Computed densities of states near the Fermi level for crystals that contain iodine

Using GPAW, the densities of states near the Fermi level were calculated at the LDA level for 8 crystals that contain iodine, and the values are summarised in the following table. The structures were not relaxed in this step but had already been optimised with rev-vdW-DF2. Unlike the other columns, the mean atomic mass is obtained from the formula rather than from the calculations.

| crystal | structure | DOS within 0.2 eV of the Fermi level (states/eV per atom) | mean atomic mass (u) |
|---|---|---|---|
| In2SbI | P-6m2 | 0.39 | 120 |
| Al2SbI | P-6m2 | 0.40 | 76 |
| SiSeI2 | C2/m | 0.43 | 90 |
| CrWP2I2 | P-6m2 | 0.64 | 92 |
| LiTaAuI6 | R3 | 0.64 | 127 |
| WBiI | P-6m2 | 0.98 | 173 |
| Co2SeI2O | Pmm2 | 0.99 | 78 |
| Cu2SeI2 | Pmmm | 1.00 | 92 |

The data show no consistent trend linking the density of states near the Fermi level to the mean atomic mass. Values of the density of states near the Fermi level range from 0.39 states/eV per atom for In2SbI to 1.00 states/eV per atom for Cu2SeI2.